The table below lists the calculated formation energy, mean nearest-neighbour distance and density of 12 crystals that contain gold, obtained with PET-OMAD-S in UPET. The mean atomic mass is not a calculated result: it follows directly from the formula.

<table>
<tr><th>crystal</th><th>formation energy (eV/atom)</th><th>mean nearest-neighbour distance (Å)</th><th>density (g/cm³)</th><th>mean atomic mass (u)</th></tr>
<tr><td>Li4GaAu2Pb (R3m)</td><td>-0.453</td><td>2.6538</td><td>8.93</td><td>87</td></tr>
<tr><td>SrCuAuGe2 (I-4m2)</td><td>-0.460</td><td>2.6934</td><td>8.40</td><td>99</td></tr>
<tr><td>YScGaAu (P-42m)</td><td>-0.717</td><td>2.9640</td><td>8.12</td><td>100</td></tr>
<tr><td>Cu2Au (CdI2 type)</td><td>0.046</td><td>2.5480</td><td>13.19</td><td>108</td></tr>
<tr><td>Sr3Ca3Au2Hg2 (Amm2)</td><td>-0.557</td><td>3.1631</td><td>6.45</td><td>118</td></tr>
<tr><td>ScAuSn (half-Heusler)</td><td>-0.827</td><td>2.7778</td><td>9.07</td><td>120</td></tr>
<tr><td>In2AuSn2 (I4mm)</td><td>-0.052</td><td>3.0994</td><td>9.27</td><td>133</td></tr>
<tr><td>CuAu2Sn3 (P-3m1)</td><td>-0.169</td><td>2.6994</td><td>10.72</td><td>136</td></tr>
<tr><td>InAuSn (R-3m)</td><td>-0.203</td><td>2.8332</td><td>9.92</td><td>144</td></tr>
<tr><td>LiAu3 (Cu3Au type)</td><td>-0.357</td><td>2.8152</td><td>15.73</td><td>149</td></tr>
<tr><td>CuAu3 (Cu3Au type)</td><td>-0.027</td><td>2.8067</td><td>17.38</td><td>164</td></tr>
<tr><td>InAu4Bi (R3)</td><td>-0.054</td><td>2.8496</td><td>15.31</td><td>185</td></tr>
</table>

Of all entries, Cu2Au shows the highest formation energy (0.046 eV/atom), while ScAuSn shows the lowest (-0.827 eV/atom). Next, set formation energy against density. On the whole, the crystals with a higher formation energy are those with a higher density. In2AuSn2 runs against this trend. Its formation energy is higher than that of LiAu3 (-0.052 eV/atom against -0.357 eV/atom), yet its density is lower (9.27 g/cm³ against 15.73 g/cm³). Another exception appears with SrCuAuGe2 and ScAuSn: SrCuAuGe2 has the higher formation energy (-0.460 eV/atom against -0.827 eV/atom), yet its density is lower than that of ScAuSn (8.40 g/cm³ against 9.07 g/cm³).